For 7 crystals of space group R-3m that contain selenium, the formation energy, band gap, mean nearest-neighbour distance and density were calculated with r2SCAN+rVV10, using the unnamed code. The results are given in the table below.

```
crystal   formation energy (eV/atom)  band gap (eV)  mean nearest-neighbour distance (Å)  density (g/cm³)
SnPbSe2                        −0.55           0.00                                3.016             7.21
Pb2SeS                         −0.70           0.57                                3.002             7.92
Sn2SeS                         −0.46           0.00                                2.923             5.68
Bi3Se4                         −0.34           0.00                                2.905             7.69
Ge2SeS                         −0.19           0.00                                2.723             5.17
Sc2TeSe2                       −1.73           1.31                                2.697             4.73
MgAl2Se4                       −1.13           1.74                                2.392             3.90
```

- The highest density in the table belongs to Pb2SeS (7.92 g/cm³), and the lowest belongs to MgAl2Se4 (3.90 g/cm³).
- The mean nearest-neighbour distance and the density mostly move in the same direction. A crystal with a larger mean nearest-neighbour distance usually also has a higher density.
- Compare SnPbSe2 and Pb2SeS: the mean nearest-neighbour distance is larger for SnPbSe2 (3.016 Å as opposed to 3.002 Å), yet the density of SnPbSe2 is lower, at 7.21 g/cm³ against 7.92 g/cm³.